# Calculated lattice parameter c, formation energy, maximum atomic spin moment and volume per atom of crystals of space group P4_2/mbc

Given below: lattice parameter c, formation energy, maximum atomic spin moment and volume per atom of 6 crystals of space group P4_2/mbc. All values were calculated with PBE+U, using VASP 6.6.1.

```json
[
  {"crystal": "CoP2O4", "c (Å)": 5.49, "formation energy (eV/atom)": -1.760, "max. spin moment of an atom (μB)": 2.7, "volume per atom (Å³)": 13.62},
  {"crystal": "CoAs2O4", "c (Å)": 5.81, "formation energy (eV/atom)": -1.551, "max. spin moment of an atom (μB)": 2.7, "volume per atom (Å³)": 14.85},
  {"crystal": "CoSb2O4", "c (Å)": 6.11, "formation energy (eV/atom)": -1.636, "max. spin moment of an atom (μB)": 2.7, "volume per atom (Å³)": 16.02},
  {"crystal": "MnAs2O4", "c (Å)": 5.87, "formation energy (eV/atom)": -1.763, "max. spin moment of an atom (μB)": 4.6, "volume per atom (Å³)": 16.07},
  {"crystal": "VPb2O4", "c (Å)": 6.20, "formation energy (eV/atom)": -1.922, "max. spin moment of an atom (μB)": 1.1, "volume per atom (Å³)": 16.67},
  {"crystal": "CoBi2O4", "c (Å)": 6.47, "formation energy (eV/atom)": -1.487, "max. spin moment of an atom (μB)": 2.7, "volume per atom (Å³)": 16.81}
]
```

- Range of the volume per atom: from 13.62 Å³ for CoP2O4 to 16.81 Å³ for CoBi2O4.
- Volume per atom and lattice parameter c mostly rise together: a larger volume per atom usually means a larger lattice parameter c.
- MnAs2O4 and CoSb2O4 go against this. MnAs2O4 has the larger volume per atom (16.07 Å³ against 16.02 Å³), yet its lattice parameter c is smaller: 5.87 Å against 6.11 Å.
- Down the group, the volume per atom rises throughout: CoP2O4 13.62 Å³, CoAs2O4 14.85 Å³, CoSb2O4 16.02 Å³, CoBi2O4 16.81 Å³.